For 11 crystals that contain aluminium, the table reports the mean nearest-neighbour distance and density. These are calculated values: SIESTA was used with LDA throughout.

| crystal | mean nearest-neighbour distance (Å) | density (g/cm³) |
|---|---|---|
| Al2Pb (CdI2 type) | 2.917 | 6.7 |
| ScVAl2Sb2 (F222) | 2.746 | 5.9 |
| AlGa2InSb4 (Pmm2) | 2.666 | 5.4 |
| AlGa3InSb5 (R3m) | 2.649 | 5.4 |
| AlAs (NiAs type) | 2.612 | 4.8 |
| AlInAs2 (R3m) | 2.491 | 4.8 |
| Al2InAs3 (I-4m2) | 2.477 | 4.5 |
| Sc2AlN3 (P-3m1) | 2.138 | 4.4 |
| AlBP2 (P-3m1) | 2.112 | 2.9 |
| LiAlO2 (R-3m) | 1.940 | 3.5 |
| AlGa2N3 (Cc) | 1.894 | 5.3 |

The density and the mean nearest-neighbour distance tend to go together in this table: a higher density usually comes with a larger mean nearest-neighbour distance. AlGa2N3 and Al2InAs3 go against this tendency. The density of AlGa2N3 (5.3 g/cm³) is higher than that of Al2InAs3 (4.5 g/cm³), yet its mean nearest-neighbour distance (1.894 Å) is smaller than the mean nearest-neighbour distance of Al2InAs3 (2.477 Å).